**Crystals of space group I4/mmm: formation energy and maximum atomic spin moment**

The table below holds 10 crystals of space group I4/mmm. Its columns give the formation energy and maximum atomic spin moment. The values come from calculations with PBEsol in VASP. The mean atomic mass follows from the formula, not from the calculations.

```
crystal	formation energy (eV/atom)	mean atomic mass (u)	max. spin moment of an atom (μB)
ZrTiNb2O8	-2.854	38	0.5
Eu3In2O5F2	-2.499	67	6.7
Eu2HgTe2Se	-1.156	140	6.5
TiNi	-0.376	53	0.1
Mn3Ga2Co6Si	-0.341	57	2.8
Fe3Co2	-0.020	57	2.7
CoNi8	-0.006	59	1.8
Mn5Co3	-0.005	56	0.2
Co8Pt	-0.004	74	1.7
Mn2FeCo5	0.041	58	2.9
```

In this table, knowing the mean atomic mass of a crystal tells us little about its formation energy. The mean formation energy is −0.056 eV/atom for the 6 crystals that contain cobalt. It is −1.721 eV/atom for the others.